Poisson's ratio and bulk modulus for crystals that contain nitrogen

Calculated values (PBEsol, GPAW) of the Poisson's ratio and bulk modulus are tabulated for 11 crystals that contain nitrogen.

| crystal | structure | Poisson's ratio | bulk modulus (GPa) |
|---|---|---|---|
| ZrNb3N4 | P-6m2 | 0.2414 | 321.3 |
| ZrWN | P3m1 | 0.2836 | 248.0 |
| Hf3InN4 | Pm-3m | 0.2887 | 242.6 |
| AlN | wurtzite | 0.2567 | 202.3 |
| ScInN2 | Pmmn | 0.2533 | 196.4 |
| Al3InN4 | P-43m | 0.2790 | 183.9 |
| InAlN2 | P-4m2 | 0.2979 | 167.9 |
| ZnSnN2 | P3m1 | 0.3142 | 142.6 |
| ZrSiN2O | Cc | 0.3373 | 130.1 |
| Al2PN | R3m | 0.3249 | 108.9 |
| AlNO4 | P3_221 | 0.3010 | 77.1 |

The Poisson's ratio ranges from 0.2414 for ZrNb3N4 to 0.3373 for ZrSiN2O. As a rule, the Poisson's ratio falls as the bulk modulus rises in this table. Against the tendency, the Poisson's ratio of ZrWN is higher than that of ScInN2 (0.2836 against 0.2533), although ZrWN has the higher bulk modulus (248.0 GPa against 196.4 GPa).